The table below lists the minimum direct gap and effective electron mass of 7 crystals of three elements, calculated with PBE+D3(BJ) in GPAW 26.7.0. The geometries come from an earlier relaxation with PBE. The mean atomic mass is determined by the formula and does not depend on the calculations.

| crystal | structure | minimum direct gap (eV) | mean atomic mass (u) | electron mass (mₑ) |
|---|---|---|---|---|
| Si2GeO6 | C2 | 4.79 | 25.0 | 0.54 |
| AlGa3S6 | Cm | 1.14 | 42.9 | 0.18 |
| Ga8SbP7 | Cm | 0.46 | 56.0 | 0.10 |
| Zn3HgS4 | P3m1 | 0.83 | 65.6 | 0.13 |
| Rb2BrF | P4/mbm | 3.59 | 67.5 | 0.42 |
| Al2B3Sb5 | C2 | 1.30 | 69.5 | 0.31 |
| AlGa3Se6 | Cm | 0.72 | 71.0 | 0.19 |

The effective electron mass ranges from 0.10 mₑ for Ga8SbP7 to 0.54 mₑ for Si2GeO6. Crystals with a larger minimum direct gap tend to have a larger effective electron mass as well, although the trend is not perfect. Compare AlGa3S6 with AlGa3Se6: AlGa3S6 has the larger minimum direct gap (1.14 eV against 0.72 eV) but the smaller effective electron mass (0.18 mₑ against 0.19 mₑ).